Formation energy and band gap for crystals of space group I4_1/a

The table lists formation energy and band gap for 12 crystals of space group I4_1/a. I calculated all values with PBEsol in VASP.

| crystal | formation energy (eV/atom) | band gap (eV) |
|---|---|---|
| LiYF4 | −3.7984 | 7.991 |
| LaAsO4 | −2.4578 | 3.958 |
| YAsO4 | −2.4788 | 3.773 |
| SrMoO4 | −2.6421 | 3.694 |
| ScAsO4 | −2.3375 | 3.360 |
| LuVO4 | −3.0451 | 2.502 |
| LiIO4 | −0.7528 | 1.550 |
| BaMoS4 | −0.9894 | 0.964 |
| Li4AsH | −0.5341 | 0.876 |
| LaNbSe4 | −1.0616 | 0.725 |
| SrWSe4 | −0.6873 | 0.569 |
| NbS2 | −0.9445 | 0.000 |

The band gap and the formation energy tend to move in opposite directions here. One exception: LaAsO4 has a larger band gap than LuVO4, 3.958 eV against 2.502 eV, but its formation energy is higher, −2.4578 eV/atom against −3.0451 eV/atom.